# Point defects in crystals that contain carbon: substitution energy and density of states near the Fermi level

For 17 point defects in crystals that contain carbon, the table gives the substitution energy and density of states near the Fermi level. These are calculated values, obtained with PBEsol in GPAW 26.7.0.

| crystal | crystal structure | defect | substitution energy (eV) | DOS within 0.4 eV of the Fermi level (states/eV per atom) |
|---|---|---|---|---|
| HfNb3C4 | R-3m | Mo-doped, cell of 32 atoms | 1.4 | 0.316 |
| Si5Ge3C2 | R3m | P-doped, cell of 30 atoms | -1.7 | 0.186 |
| W2C | Pbcn | B-doped, cell of 24 atoms | -0.2 | 0.457 |
| Ge5C | I-4m2 | Ga-doped, cell of 30 atoms | -3.0 | 0.149 |
| VSiC2 | R3m | Fe-doped, cell of 28 atoms | 1.0 | 0.466 |
| WC | Immm | Ge-doped, −1.5% biaxial strain in the (110) plane, cell of 32 atoms | 3.7 | 0.474 |
| VSi3C4 | P3m1 | P-doped, cell of 32 atoms | 1.4 | 0.326 |
| SiGe6C | P3m1 | B-doped, cell of 32 atoms | 0.2 | 0.118 |
| Si4GeC3 | P-43m | B-doped, cell of 32 atoms | -2.0 | 0.179 |
| MoC | WC type | W-doped, cell of 36 atoms | 0.0 | 0.221 |
| HfTi3CN | Amm2 | W-doped, cell of 24 atoms | 0.5 | 0.524 |
| Ge7C | P-43m | Si-doped, cell of 32 atoms | -2.6 | 0.075 |
| ZrHfCN | R3m | W-doped, cell of 28 atoms | 2.8 | 0.240 |
| ZrTaC2 | R-3m | Ti-doped, cell of 28 atoms | -0.3 | 0.273 |
| Ge3Sn2C | P3m1 | N-doped, cell of 24 atoms | -1.0 | 0.189 |
| Hf3C2N | Immm | Ta-doped, cell of 30 atoms | 0.9 | 0.206 |
| Hf2Ta2NbC5 | C2/m | S-doped, cell of 30 atoms | 0.4 | 0.279 |

Of all the crystals in the table, Ge-doped WC has the highest substitution energy, 3.7 eV, and Ga-doped Ge5C the lowest, -3.0 eV. In most of the table, the substitution energy grows with the density of states near the Fermi level, so that a higher density of states near the Fermi level tends to come with a higher substitution energy. B-doped W2C and W-doped ZrHfCN go against the tendency. Although the density of states near the Fermi level of B-doped W2C is higher (0.457 states/eV per atom versus 0.240 states/eV per atom), its substitution energy is lower than that of W-doped ZrHfCN (-0.2 eV versus 2.8 eV).

Each defect is neutral, and its energy assumes that atoms are exchanged with the pure elements.